### Computed ionisation energy and minimum direct gap of selected sheets that contain tin

Calculations were carried out with VASP 6.6.1 at the r2SCAN+rVV10 level for 12 sheets that contain tin. The ionisation energy and minimum direct gap obtained are listed below. The geometries used were obtained from a preceding relaxation with r2SCAN+D3(BJ).

| crystal | form | ionisation energy (eV) | minimum direct gap (eV) |
|---|---|---|---|
| SnF4 | single layer | 11.2 | 5.2 |
| BaSnF4 | single layer | 5.9 | 4.9 |
| SnO | single layer | 5.8 | 3.6 |
| PtSn2S6 | 2 layers | 6.6 | 2.0 |
| Pt2SnS6 | 2 layers | 6.4 | 1.8 |
| Zr2HfSnS8 | single layer | 6.9 | 1.6 |
| ZrSn3S8 | single layer | 7.0 | 1.6 |
| HfSnS4 | 2 layers | 6.9 | 1.4 |
| HfSnSe2S2 | single layer | 6.5 | 1.3 |
| ZrSnS4 | 2 layers | 6.9 | 1.2 |
| SnPbI6 | 2 layers | 6.4 | 1.1 |
| GeSnSe4 | single layer | 6.1 | 0.7 |

Within this table, the minimum direct gap shows no recognisable trend with the ionisation energy.